Elastic constant C11 and shear modulus of crystals that contain indium

For 14 crystals that contain indium, we calculated the elastic constant C11 and shear modulus with PET-OMat-S, using UPET. The results are collected in the table below.

<table>
<tr><th>crystal</th><th>structure</th><th>C11 (GPa)</th><th>shear modulus (GPa)</th></tr>
<tr><td>In4CuAu</td><td>I422</td><td>75</td><td>4.40</td></tr>
<tr><td>Cs2InAuI6</td><td>P4/mmm</td><td>35</td><td>7.66</td></tr>
<tr><td>LiInPtPb</td><td>F-43m</td><td>71</td><td>10.52</td></tr>
<tr><td>LuMgIn3Tl3</td><td>P-4m2</td><td>58</td><td>10.87</td></tr>
<tr><td>Li3GaIn</td><td>R3m</td><td>84</td><td>25.98</td></tr>
<tr><td>InCuPd2</td><td>P3m1</td><td>128</td><td>28.95</td></tr>
<tr><td>InRh</td><td>CsCl type</td><td>157</td><td>34.08</td></tr>
<tr><td>Al3In2As3P2</td><td>R3m</td><td>114</td><td>34.53</td></tr>
<tr><td>GaIn2P3</td><td>P3m1</td><td>112</td><td>34.70</td></tr>
<tr><td>ScInCu</td><td>P6_3/mmc</td><td>153</td><td>37.98</td></tr>
<tr><td>InFe2Rh3</td><td>P-3m1</td><td>275</td><td>62.18</td></tr>
<tr><td>GaInN2</td><td>P3m1</td><td>241</td><td>76.68</td></tr>
<tr><td>Mn4AlInC2</td><td>P-6m2</td><td>274</td><td>85.07</td></tr>
<tr><td>Al5Ga2InN8</td><td>P-42m</td><td>269</td><td>108.79</td></tr>
</table>

Crystals with a higher shear modulus tend to have a higher elastic constant C11 as well, although the trend is not strict. Compared with In4CuAu, LuMgIn3Tl3 has a higher shear modulus (10.87 GPa versus 4.40 GPa) but an elastic constant C11 that is lower (58 GPa versus 75 GPa), contrary to the general tendency.